Crystals of space group Pmmm: calculated longitudinal speed of sound, Poisson's ratio, shear modulus and maximum zone-centre phonon frequency without LO shift

Using SevenNet, I obtained the longitudinal speed of sound, Poisson's ratio, shear modulus and maximum zone-centre phonon frequency without LO shift of 7 crystals of space group Pmmm at the SevenNet-l3i5 level. These calculated values are listed in the table.

```
crystal,longitudinal speed of sound (km/s),Poisson's ratio,shear modulus (GPa),"max. phonon at Γ, no LO shift (cm⁻¹)"
FeCoPd2,5.47,0.2948,88,270
Zr3NbO8,7.77,0.3556,82,619
TaCoNiIr,4.71,0.3763,67,227
TiCoNiIr,4.90,0.3493,65,241
FeNi2Pt,4.73,0.3582,61,221
CoCu3,5.47,0.3637,57,296
TiTaAl2,4.99,0.3939,31,310
```

Crystals with a higher longitudinal speed of sound tend to have a higher maximum zone-centre phonon frequency without LO shift as well, although the trend is not strict. The trend breaks down for FeCoPd2 relative to TiTaAl2. Its longitudinal speed of sound is higher, at 5.47 km/s against 4.99 km/s, but its maximum zone-centre phonon frequency without LO shift is lower, at 270 cm⁻¹ against 310 cm⁻¹. Averaged over the 3 crystals that contain nickel, the maximum zone-centre phonon frequency without LO shift is 230 cm⁻¹. For the other crystals the mean is 374 cm⁻¹. In this set, the maximum zone-centre phonon frequency without LO shift is highest for Zr3NbO8 and lowest for FeNi2Pt, at 619 cm⁻¹ and 221 cm⁻¹ respectively.